Each row holds one of 12 crystals of space group R-3m that contain copper, together with its volume per atom, Poisson's ratio, minimum optical phonon frequency and longitudinal speed of sound. The values come from EAM calculations run in LAMMPS.

```
crystal   volume per atom (Å³)  Poisson's ratio  min. optical phonon at Γ (cm⁻¹)  longitudinal speed of sound (km/s)
Co5Cu3                    11.4            0.326                            122.7                               5.210
Zr2FeCu3                  14.0            0.306                            101.1                               5.260
FeCu                      11.8            0.381                             94.9                               4.635
Co2NiCu                   11.2            0.315                             91.6                               5.319
CoCu3                     11.7            0.324                             78.0                               4.812
Co2Ni2Cu                  11.2            0.311                             77.8                               5.408
CoNi2Cu2                  11.3            0.295                             75.5                               5.169
Co2Cu3                    11.6            0.326                             67.1                               4.910
NiCu2Pt                   12.1            0.350                             57.7                               4.104
CoCu2Ag                   13.4            0.374                             52.3                               4.306
Cu3Ag2                    14.4            0.374                             51.2                               4.051
Cu6Pt                     12.1            0.362                             36.8                               4.146
```

Of all entries, FeCu has the highest Poisson's ratio (0.381) and CoNi2Cu2 the lowest (0.295). Crystals with a higher longitudinal speed of sound mostly have a lower Poisson's ratio, though not every pair follows this. One exception is FeCu: its longitudinal speed of sound is higher than that of NiCu2Pt (4.635 km/s against 4.104 km/s), yet its Poisson's ratio is higher, at 0.381 against 0.350. Co2NiCu and CoNi2Cu2 form a further exception. The longitudinal speed of sound of Co2NiCu, 5.319 km/s, is higher than the 5.169 km/s of CoNi2Cu2, whereas the Poisson's ratio of Co2NiCu, 0.315, is higher than the 0.295 of CoNi2Cu2. A mean Poisson's ratio of 0.324 is found for the 7 crystals that contain cobalt, and one of 0.355 for all others.